A table of maximum lasting d-shell moment and maximum instantaneous d-shell moment for crystals of space group Fmm2 that contain silicon

This table summarizes maximum lasting d-shell moment and maximum instantaneous d-shell moment of 8 crystals of space group Fmm2 that contain silicon, as computed at the PBEsol+DMFT level with w2dynamics. All structures had previously been relaxed at the r2SCAN level. DMFT describes the paramagnet at 600 K.

```
crystal     max. lasting moment of a d shell (μB)  max. instantaneous moment of a d shell (μB)
V3MoSi2                                     0.305                                        1.915
ZrTa2MoSi2                                  0.148                                        1.776
Ta3MoSi2                                    0.140                                        1.757
Ti3MoSi2                                    0.132                                        1.766
Zr3MoSi2                                    0.129                                        1.795
ZrTa2NbSi2                                  0.102                                        1.737
TiTa3Si2                                    0.081                                        1.609
Ta3NbSi2                                    0.077                                        1.723
```

Maximum lasting d-shell moments range from 0.077 μB for Ta3NbSi2 to 0.305 μB for V3MoSi2. Crystals with a larger maximum instantaneous d-shell moment tend to have a larger maximum lasting d-shell moment as well. For Zr3MoSi2 and Ta3MoSi2, the trend is reversed: 1.795 μB against 1.757 μB in maximum instantaneous d-shell moment, but 0.129 μB against 0.140 μB in maximum lasting d-shell moment, so the maximum lasting d-shell moment of Zr3MoSi2 is smaller.